## Computed band gaps of selected crystals that contain copper

Calculations with SCAN in VASP provide the band gaps of the 6 crystals that contain copper compiled below. The calculations used structures previously relaxed with PBEsol. The mean atomic mass follows from the formula alone and was not calculated.

| crystal | mean atomic mass (u) | band gap (eV) |
|---|---|---|
| In2CuAgCl8 (P-4) | 57.05 | 1.5 |
| Cu2AsCl (P3m1) | 59.37 | 0.0 |
| Cr4AlCuS8 (F-43m) | 39.64 | 0.6 |
| AlNiCuRh (P4mm) | 63.03 | 0.0 |
| AlInCu2O4 (P-3m1) | 41.61 | 1.0 |
| Co3Cu2Pt (Cmmm) | 83.16 | 0.0 |

A larger band gap generally goes with a lower mean atomic mass in this set. In2CuAgCl8 and Cr4AlCuS8 run counter to this trend. The band gap is 1.5 eV for In2CuAgCl8 and 0.6 eV for Cr4AlCuS8, whereas the mean atomic mass is 57.05 u and 39.64 u, so that the mean atomic mass of In2CuAgCl8 is higher despite its larger band gap.